# Density, mean nearest-neighbour distance and formation energy of crystals that contain bismuth

For 17 crystals that contain bismuth, the density, mean nearest-neighbour distance and formation energy were calculated with r2SCAN using GPAW, and the results are collected in the table below. The column for mean atomic mass follows from each formula alone and is independent of the calculations.

| crystal | structure | density (g/cm³) | mean nearest-neighbour distance (Å) | mean atomic mass (u) | formation energy (eV/atom) |
|---|---|---|---|---|---|
| NaBiF6 | Fm-3m | 3.7 | 2.0317 | 43 | −2.3372 |
| Cs2AuBiI6 | P4/mmm | 5.2 | 3.2284 | 143 | −1.0289 |
| Ba2Bi | I4/mmm | 5.8 | 3.6375 | 161 | −0.9829 |
| BiO2 | I4_1/amd | 7.6 | 2.2134 | 80 | −0.9724 |
| LaBi3 | Cu3Au type | 10.1 | 3.5425 | 191 | −0.6085 |
| Cs3Bi | Fm-3m | 4.9 | 4.0602 | 152 | −0.4981 |
| SrBi2Se6 | P-31m | 5.7 | 2.7351 | 109 | −0.4790 |
| Cs3Bi | P6_3/mmc | 4.6 | 3.9606 | 152 | −0.4300 |
| PdBiSe | P2_13 | 9.5 | 2.6851 | 131 | −0.4042 |
| K2Pb3Bi | R-3m | 7.1 | 3.5144 | 151 | −0.3232 |
| Cs2Pb3Bi | R-3m | 7.8 | 3.6264 | 183 | −0.3006 |
| CuBiS2 | I-42d | 5.7 | 2.4238 | 84 | −0.2467 |
| GeBi2Se4 | I-4m2 | 6.9 | 2.8507 | 115 | −0.2319 |
| GeBi2Te4 | I-4m2 | 7.1 | 3.0390 | 143 | −0.0537 |
| MgSnBi2 | R3m | 6.2 | 2.8691 | 140 | −0.0329 |
| Ge2BiSb3Te8 | Cm | 6.7 | 2.9081 | 124 | 0.0307 |
| BiSb | P4/mmm | 8.6 | 3.1709 | 165 | 0.0825 |

The mean nearest-neighbour distance and the mean atomic mass broadly rise together: entries whose mean nearest-neighbour distance is larger mostly have a mean atomic mass that is higher too. An exception is Cs3Bi (Fm-3m) compared with LaBi3: although the mean nearest-neighbour distance of Cs3Bi (Fm-3m) is larger (4.0602 Å against 3.5425 Å), its mean atomic mass is lower (152 u against 191 u).